### Table of electron affinity, minimum direct gap and ionisation energy for films with (11-20) faces

For 10 films with (11-20) faces I calculated the electron affinity, minimum direct gap and ionisation energy with LDA, running the calculations in CP2K. The results are in the table that follows. All structures come from an earlier relaxation with PBE.

| crystal | crystal structure | film | electron affinity (eV) | minimum direct gap (eV) | ionisation energy (eV) |
|---|---|---|---|---|---|
| ScGaN2(11-20) | P3m1 | 8.5 Å | 2.93 | 1.74 | 4.658 |
| Ge2Sn(11-20) | P-3m1 | 6.4 Å, H-capped | 3.60 | 1.21 | 4.518 |
| MgZnSeS(11-20) | P3m1 | 10.1 Å | 3.90 | 2.22 | 6.119 |
| GaAlP2(11-20) | P3m1 | 7.8 Å | 4.15 | 1.89 | 5.846 |
| MgZnO2(11-20) | R-3m | 9.1 Å | 4.28 | 0.93 | 5.200 |
| ZnCdHgS3(11-20) | P3m1 | 6.1 Å | 4.53 | 1.47 | 5.994 |
| In5Sb2As2P(11-20) | R3m | 6.7 Å | 4.56 | 0.60 | 5.016 |
| Al2Ga2AsP3(11-20) | R3m | 9.8 Å | 4.60 | 1.28 | 5.518 |
| In2CS(11-20) | R3m | 5.8 Å | 4.67 | 0.34 | 4.982 |
| AlIn2AsP2(11-20) | P3m1 | 6.2 Å | 4.82 | 0.66 | 5.451 |

Crystals with a larger minimum direct gap mostly have a smaller electron affinity. The tendency does not hold for MgZnSeS(11-20) and ScGaN2(11-20). The minimum direct gap of MgZnSeS(11-20) is 2.22 eV and that of ScGaN2(11-20) is 1.74 eV, but the electron affinity of MgZnSeS(11-20), 3.90 eV, is larger than the 2.93 eV of ScGaN2(11-20).

The electron affinity ranges from 2.93 eV for ScGaN2(11-20) to 4.82 eV for AlIn2AsP2(11-20). Of the crystals in the table, 3 contain indium. Their mean electron affinity is 4.68 eV, while the others average 4.00 eV.